## Tellurium vacancies in crystals that contain tellurium and their gap between filled and empty levels, maximum shift of a host atom, defect formation energy and outward shift of the neighbours

The table lists the gap between filled and empty levels, maximum shift of a host atom, defect formation energy and outward shift of the neighbours of 14 tellurium vacancies in crystals that contain tellurium, as calculated with LDA in CP2K.

```json
[
  {"crystal": "BiSb5Te6Se3", "crystal structure": "Cm", "defect": "Te vacancy (site 5 of 6), cell of 44 atoms", "gap between filled and empty levels (eV)": 0.382, "max. shift of a host atom (Å)": 0.24, "defect formation energy (eV)": 1.60, "mean outward shift of neighbours (Å)": -0.1},
  {"crystal": "ZnCdTe2", "crystal structure": "P3m1", "defect": "Te vacancy (next to 1 Cd and 3 Zn), cell of 35 atoms", "gap between filled and empty levels (eV)": 0.707, "max. shift of a host atom (Å)": 1.83, "defect formation energy (eV)": 3.02, "mean outward shift of neighbours (Å)": -0.2},
  {"crystal": "CdTe", "crystal structure": "I-4m2", "defect": "Te vacancy, +0.75% biaxial strain in the (001) plane, cell of 31 atoms", "gap between filled and empty levels (eV)": 1.149, "max. shift of a host atom (Å)": 0.89, "defect formation energy (eV)": 2.68, "mean outward shift of neighbours (Å)": -0.1},
  {"crystal": "MoTe2", "crystal structure": "–", "defect": "Te vacancy, sheet, cell of 35 atoms", "gap between filled and empty levels (eV)": 0.855, "max. shift of a host atom (Å)": 0.21, "defect formation energy (eV)": 2.63, "mean outward shift of neighbours (Å)": -0.1},
  {"crystal": "GeBi2Te4", "crystal structure": "R3m", "defect": "Te vacancy (next to 3 Bi and 3 Ge), cell of 27 atoms", "gap between filled and empty levels (eV)": 0.111, "max. shift of a host atom (Å)": 0.19, "defect formation energy (eV)": 1.85, "mean outward shift of neighbours (Å)": -0.1},
  {"crystal": "GeSb2Te2Se2", "crystal structure": "R3m", "defect": "Te vacancy (next to 3 Ge and 3 Sb), cell of 27 atoms", "gap between filled and empty levels (eV)": 0.101, "max. shift of a host atom (Å)": 0.19, "defect formation energy (eV)": 1.65, "mean outward shift of neighbours (Å)": -0.1},
  {"crystal": "Ga2Tl2Te3Se", "crystal structure": "Fmm2", "defect": "Te vacancy (site 2 of 2), cell of 31 atoms", "gap between filled and empty levels (eV)": 0.124, "max. shift of a host atom (Å)": 0.40, "defect formation energy (eV)": 2.00, "mean outward shift of neighbours (Å)": -0.2},
  {"crystal": "As2Te3", "crystal structure": "C2/m", "defect": "Te vacancy (site 1 of 3), cell of 29 atoms", "gap between filled and empty levels (eV)": 0.000, "max. shift of a host atom (Å)": 0.13, "defect formation energy (eV)": 1.56, "mean outward shift of neighbours (Å)": 0.1},
  {"crystal": "Cd2TeSe", "crystal structure": "P-4m2", "defect": "Te vacancy, +2% biaxial strain in the (001) plane, cell of 31 atoms", "gap between filled and empty levels (eV)": 0.949, "max. shift of a host atom (Å)": 0.87, "defect formation energy (eV)": 2.62, "mean outward shift of neighbours (Å)": -0.2},
  {"crystal": "Sb2Te3", "crystal structure": "R-3m", "defect": "Te vacancy (6-fold site), cell of 34 atoms", "gap between filled and empty levels (eV)": 0.000, "max. shift of a host atom (Å)": 0.13, "defect formation energy (eV)": 1.53, "mean outward shift of neighbours (Å)": -0.1},
  {"crystal": "ScGe2SbTe5", "crystal structure": "P3m1", "defect": "Te vacancy (next to 6 Ge), cell of 35 atoms", "gap between filled and empty levels (eV)": 0.263, "max. shift of a host atom (Å)": 0.18, "defect formation energy (eV)": 2.68, "mean outward shift of neighbours (Å)": -0.1},
  {"crystal": "BiSb3Te4Se2", "crystal structure": "Cm", "defect": "Te vacancy (site 1 of 4), cell of 29 atoms", "gap between filled and empty levels (eV)": 0.214, "max. shift of a host atom (Å)": 0.29, "defect formation energy (eV)": 1.45, "mean outward shift of neighbours (Å)": -0.1},
  {"crystal": "PbTe", "crystal structure": "rock salt", "defect": "Te vacancy, cell of 31 atoms", "gap between filled and empty levels (eV)": 0.049, "max. shift of a host atom (Å)": 0.49, "defect formation energy (eV)": 2.13, "mean outward shift of neighbours (Å)": -0.1},
  {"crystal": "GeBiSbTe4", "crystal structure": "R3m", "defect": "Te vacancy (next to 3 Ge and 3 Sb), cell of 27 atoms", "gap between filled and empty levels (eV)": 0.113, "max. shift of a host atom (Å)": 0.20, "defect formation energy (eV)": 2.19, "mean outward shift of neighbours (Å)": -0.1}
]
```

The 3 crystals that contain cadmium have a mean gap between filled and empty levels of 0.935 eV, against 0.201 eV for the remaining ones. Crystals with a larger gap between filled and empty levels tend to have a larger maximum shift of a host atom as well.

One departure is seen for the Te vacancy in ScGe2SbTe5, whose gap between filled and empty levels of 0.263 eV is larger than the 0.049 eV of the Te vacancy in PbTe, while its maximum shift of a host atom of 0.18 Å is smaller than the 0.49 Å of the Te vacancy in PbTe. A further exception is formed by the Te vacancy in MoTe2 and the Te vacancy in Ga2Tl2Te3Se: the Te vacancy in MoTe2 has the larger gap between filled and empty levels of the two (0.855 eV against 0.124 eV), yet its maximum shift of a host atom is smaller than that of the Te vacancy in Ga2Tl2Te3Se (0.21 Å against 0.40 Å). Defect energies are stated for neutral defects, with atoms exchanged with the pure elements.